### Point defects in crystals that contain cadmium, calculated change in volume per atom and distance to the site's neighbours

For 9 point defects in crystals that contain cadmium, the change in volume per atom and distance to the site's neighbours were computed at the PET-MAD-S 1.6 level in UPET and are listed here.

```
crystal     crystal structure                      defect  change in volume (%)  mean distance to neighbours (Å)
CdHgTeS                  Pmm2   I-doped, cell of 32 atoms                 0.931                           3.1055
CdPd5As                P4/mmm  Si-doped, cell of 28 atoms                −0.778                           2.4415
GaCd2AgTe4              I-42m  Pb-doped, cell of 32 atoms                 2.579                           3.0037
Zn4Cd2SeS5               P3m1  Cu-doped, cell of 36 atoms                −2.033                           2.3378
TiCd                   P4/nmm                    5.56% Pb                 1.185                           3.0956
CdSnP2                  I-42d  Ge-doped, cell of 40 atoms                −1.261                           2.3583
CdPbTeS                   R3m  Al-doped, cell of 28 atoms                 1.367                           2.7858
CdS                 NiAs type  Cl-doped, cell of 36 atoms                 0.028                           2.8790
CdHgTeSe                 Pmm2                    12.5% Sb                −0.088                           2.7288
```

Crystals with a larger distance to the site's neighbours mostly had a larger change in volume per atom as well, though not in every case. The trend did not hold for I-doped CdHgTeS and Pb-doped GaCd2AgTe4: I-doped CdHgTeS had the larger distance to the site's neighbours (3.1055 Å, against 3.0037 Å for Pb-doped GaCd2AgTe4), but its change in volume per atom, 0.931 %, was smaller than that of Pb-doped GaCd2AgTe4, 2.579 %.